The table below lists 6 crystals of space group P3m1 with their bulk modulus and elastic constant C44. All values were calculated with PET-OMat-S in UPET.

```
crystal      bulk modulus (GPa)  C44 (GPa)
ZrTaNbN3                 281.70     160.24
Mg2HgTe3                  34.07       9.78
CuPtIr                   233.31      76.85
In6SbAsP2N2               57.71      20.68
Si3Ge2C                   88.56      52.93
CuAgAu3Sn3                74.24      25.84
```

There is no exception here: the crystals stand in the same order whether you sort by elastic constant C44 or by bulk modulus. The highest elastic constant C44 in the table belongs to ZrTaNbN3 (160.24 GPa). The lowest elastic constant C44 belongs to Mg2HgTe3 (9.78 GPa).